Listed below are the effective hole mass, density and lattice parameter a of 8 crystals of space group P-6m2. All values were calculated with PBEsol using SIESTA.

<table>
<tr><th>crystal</th><th>hole mass (mₑ)</th><th>density (g/cm³)</th><th>a (Å)</th></tr>
<tr><td>KZnAs</td><td>0.2</td><td>3.9</td><td>4.21</td></tr>
<tr><td>KZnP</td><td>0.3</td><td>3.2</td><td>4.05</td></tr>
<tr><td>Pb4Se3S</td><td>0.3</td><td>6.5</td><td>5.12</td></tr>
<tr><td>Lu2ScGaS6</td><td>0.3</td><td>4.9</td><td>4.12</td></tr>
<tr><td>NaLi2CuS2</td><td>0.6</td><td>3.0</td><td>4.23</td></tr>
<tr><td>Ca3SeS2</td><td>0.7</td><td>3.1</td><td>4.00</td></tr>
<tr><td>Y2AlGaO6</td><td>1.1</td><td>5.1</td><td>3.49</td></tr>
<tr><td>Sc2BrNF2</td><td>1.1</td><td>4.2</td><td>3.71</td></tr>
</table>

The effective hole mass mostly decreases as the lattice parameter a increases. This does not hold for Pb4Se3S and KZnAs. The lattice parameter a of Pb4Se3S is larger, 5.12 Å against 4.21 Å, while its effective hole mass is larger, 0.3 mₑ against 0.2 mₑ. NaLi2CuS2 and KZnP also run counter to the tendency, since for NaLi2CuS2 a larger lattice parameter a (4.23 Å vs. 4.05 Å for KZnP) is accompanied by a larger effective hole mass (0.6 mₑ vs. 0.3 mₑ for KZnP).